The minimum direct gaps of 12 crystals that contain molybdenum were computed with FLEUR, using WC, and are shown in the following table. Before these calculations, all structures were relaxed with PBE+D3(BJ). Mind that the mean atomic mass is not calculated here. It is fixed by the chemical formula.

| crystal | structure | minimum direct gap (eV) | mean atomic mass (u) |
|---|---|---|---|
| Mo2TeSe3 | P-3m1 | 0.908 | 92.74 |
| WMoTe4 | Cm | 0.942 | 131.70 |
| MoTeSe | R3m | 1.279 | 100.84 |
| Mo2SeS3 | P3m1 | 1.329 | 61.18 |
| MoSe2 | P6_3/mmc | 1.462 | 84.63 |
| MoTeS | R3m | 1.515 | 85.20 |
| WMoS4 | Cm | 1.561 | 68.01 |
| MoSeS | P6_3mc | 1.594 | 68.99 |
| WMoSeS3 | P3m1 | 1.614 | 75.82 |
| MoSeS | R3m | 1.670 | 68.99 |
| MoS2 | P6_3/mmc | 1.702 | 53.36 |
| MoS2 | R3m | 1.784 | 53.36 |

In most cases, the crystals with a higher mean atomic mass are those with a smaller minimum direct gap. Compare WMoSeS3 with Mo2SeS3. The mean atomic mass of WMoSeS3 is higher (75.82 u against 61.18 u), while its minimum direct gap is larger (1.614 eV against 1.329 eV), contrary to the tendency.

If we separate the 8 crystals that contain sulfur from the rest, their mean minimum direct gap is 1.596 eV, against 1.148 eV for the rest. The minimum direct gap ranges from 0.908 eV for Mo2TeSe3 to 1.784 eV for MoS2 (R3m).